We calculated the electron affinity, ionisation energy and band gap of 17 films that contain tellurium with PW91. The runs were done in VASP 6.6.1. The table shows the results. The crystal structures were relaxed beforehand with a different method, PBEsol.

```
crystal               crystal structure                     film  electron affinity (eV)  ionisation energy (eV)  band gap (eV)
SrTe(110)                     rock salt                    9.4 Å                     2.6                    4.28           1.69
MgZnTe2(11-20)                      R3m                    4.4 Å                     3.1                    5.68           2.62
SnPb4TeSe4(11-20)                   R3m                    4.3 Å                     3.4                    4.65           1.28
SnPbTeS(11-20)                      R3m                    4.3 Å                     3.5                    4.68           1.21
ZnTe(110)                   zinc blende                   19.3 Å                     3.6                    5.14           1.59
ZnCdTe2(110)                      I-42d                    6.7 Å                     3.6                    5.26           1.64
Sn2TeS(11-20)                      R-3m                    4.3 Å                     3.7                    4.80           1.14
Pb3TeSeS(11-20)                    P3m1                    8.7 Å                     3.7                    4.76           1.09
Zn2HgTe2Se(11-20)                  P3m1                    8.6 Å                     3.9                    5.23           1.29
HgZnTe2(11-20)                      R3m                    8.9 Å                     4.0                    5.09           1.13
CdHgTeS(11-20)                     P3m1                    6.5 Å                     4.0                    5.48           1.50
Lu2Tl5Bi3Te10(11-20)                  –  11 Å, Lu at the surface                     4.0                    4.47           0.46
Ge2SnTe2Se(010)                      Cm                    8.3 Å                     4.1                    4.69           0.62
Ge2Sb2Te5(010)                       Cm                   12.0 Å                     4.1                    4.54           0.42
Sc2GeTe2Se2(010)                   Imm2                    8.5 Å                     4.2                    4.76           0.56
Hg3Te2Se(11-20)                    P3m1                    9.0 Å                     4.4                    5.02           0.59
AgInTe2(11-20)                      R3m                    6.6 Å                     4.5                    4.69           0.16
```

Crystals with a larger electron affinity mostly have a smaller band gap. One exception is CdHgTeS(11-20). It has a larger electron affinity than Sn2TeS(11-20) (4.0 eV against 3.7 eV), but a larger band gap (1.50 eV against 1.14 eV). Compare also ZnTe(110) with SnPb4TeSe4(11-20). ZnTe(110) has the larger electron affinity of the two (3.6 eV and 3.4 eV). Even so, the band gap of ZnTe(110) is larger: 1.59 eV, against 1.28 eV for SnPb4TeSe4(11-20). Mean band gap of the 5 crystals that contain zinc: 1.65 eV. Mean band gap of the others: 0.89 eV. The band gap ranges from 0.16 eV for AgInTe2(11-20) to 2.62 eV for MgZnTe2(11-20).